For 7 crystals that contain selenium, mean nearest-neighbour distance, shear modulus and density were calculated with MACE-MPA-0, using MACE. The table gives the results.

<table>
<tr><th>crystal</th><th>structure</th><th>mean nearest-neighbour distance (Å)</th><th>shear modulus (GPa)</th><th>density (g/cm³)</th></tr>
<tr><td>Na2In2SeO3</td><td>Imm2</td><td>2.265</td><td>19</td><td>4.9</td></tr>
<tr><td>Fe2SbSe</td><td>P-6m2</td><td>2.515</td><td>39</td><td>7.9</td></tr>
<tr><td>LaGdSeO2</td><td>P3m1</td><td>2.489</td><td>50</td><td>6.9</td></tr>
<tr><td>Na10In2Se7S</td><td>Pm</td><td>2.751</td><td>9</td><td>3.2</td></tr>
<tr><td>Zn4Se3S</td><td>Pm-3m</td><td>2.651</td><td>36</td><td>5.9</td></tr>
<tr><td>Pd4Te7Se</td><td>R3</td><td>2.736</td><td>22</td><td>7.9</td></tr>
<tr><td>Cd5Te4Se</td><td>I-4m2</td><td>2.831</td><td>12</td><td>5.4</td></tr>
</table>

50 GPa for LaGdSeO2 is the highest shear modulus listed. The lowest is 9 GPa, for Na10In2Se7S. Density and shear modulus tend to rise together. A higher density usually comes with a higher shear modulus. The tendency does not always hold. For Pd4Te7Se, the density is higher than for LaGdSeO2 (7.9 g/cm³ against 6.9 g/cm³), and still its shear modulus is lower (22 GPa against 50 GPa).